Band gap, formation energy, density of states near the Fermi level and mean nearest-neighbour distance across crystals that contain barium

We ran PBE in VASP 6.6.1 on 17 crystals that contain barium. What came out is the band gap, formation energy, density of states near the Fermi level and mean nearest-neighbour distance you see in the table. PBE band gaps are usually smaller than measured. So read these numbers with that in mind.

| crystal | structure | band gap (eV) | formation energy (eV/atom) | DOS within 0.2 eV of the Fermi level (states/eV per atom) | mean nearest-neighbour distance (Å) |
|---|---|---|---|---|---|
| BaZrNbSnO6 | P4mm | 0.0 | -2.58 | 0.3 | 2.207 |
| BaSrTa2O6 | P4/mmm | 0.0 | -2.87 | 0.3 | 2.209 |
| BaMg4Si3 | P4/mmm | 0.0 | -0.28 | 0.2 | 2.778 |
| BaCd | CsCl type | 0.0 | -0.34 | 0.8 | 3.683 |
| BaSb2 | Cmmm | 0.0 | -0.64 | 0.5 | 3.215 |
| Cs2BaZrS4 | P-3m1 | 0.0 | -1.30 | 1.0 | 3.002 |
| Cs2Ba3Sr3 | R3m | 0.0 | 0.15 | 1.7 | 4.412 |
| BaHfBiAs | R3m | 0.0 | -0.75 | 0.3 | 2.971 |
| BaYAg2O5 | P4/mmm | 0.0 | -1.55 | 0.4 | 2.234 |
| Ba2ZrNbO6 | Fm-3m | 0.0 | -3.09 | 0.2 | 2.234 |
| BaFeCO2 | P4/mmm | 0.0 | -0.71 | 0.3 | 2.144 |
| Ba2CuTeO2 | P4/mmm | 0.0 | -1.68 | 0.4 | 2.564 |
| Ba2ZrHfTe6 | P-3m1 | 0.0 | -1.15 | 0.4 | 3.092 |
| BaZr3O6 | P4/mmm | 0.0 | -2.73 | 0.6 | 2.226 |
| BaSc2ZrS4 | C2/m | 0.0 | -1.71 | 0.4 | 2.611 |
| BaMnBiP | I4/mmm | 0.0 | -0.54 | 0.7 | 2.887 |
| BaZn4Si3 | P4/mmm | 0.0 | -0.17 | 0.2 | 2.652 |

- The mean nearest-neighbour distance runs from 2.144 Å for BaFeCO2 up to 4.412 Å for Cs2Ba3Sr3.
- Put the formation energy next to the mean nearest-neighbour distance. Mostly, when one goes up, so does the other.
- The trend isn't perfect. Compare BaFeCO2 with BaSc2ZrS4. Formation energy: -0.71 eV/atom and -1.71 eV/atom. Mean nearest-neighbour distance: 2.144 Å and 2.611 Å. So BaFeCO2 has the higher formation energy, but its mean nearest-neighbour distance is smaller.